Films with (10-10) faces: electron affinity, minimum direct gap and surface energy

With the unnamed code, the electron affinity, minimum direct gap and surface energy were computed at the PBEsol level for 7 films with (10-10) faces, which are collected in the following table.

```
crystal,crystal structure,film,electron affinity (eV),minimum direct gap (eV),surface energy (J/m²)
Li2HCl(10-10),R-3m,3.8 Å,2.19,3.70,0.313
Mg2SnS3(10-10),P-3m1,6.6 Å,3.89,1.89,0.591
SrNiO3(10-10),P6_3mc,9.3 Å,3.06,1.36,0.634
MgO(10-10),P6_3/mmc,12.1 Å,2.19,3.09,1.152
AlN(10-10),wurtzite,16.2 Å,2.93,2.90,2.317
MgZnO2(10-10),R-3m,4.3 Å,3.16,0.94,1.952
AlGaInAs3(10-10),P6_3mc,7.1 Å,4.04,0.89,0.542
```

The minimum direct gap and the electron affinity largely run in opposite directions: the larger the electron affinity, the smaller the minimum direct gap in most cases. One deviation is found for Mg2SnS3(10-10) and SrNiO3(10-10). The electron affinity is 3.89 eV for Mg2SnS3(10-10) and 3.06 eV for SrNiO3(10-10), while the minimum direct gap is 1.89 eV and 1.36 eV, so the minimum direct gap of Mg2SnS3(10-10) is larger despite its larger electron affinity. Of all entries, Li2HCl(10-10) has the largest minimum direct gap, at 3.70 eV, and AlGaInAs3(10-10) the smallest, at 0.89 eV.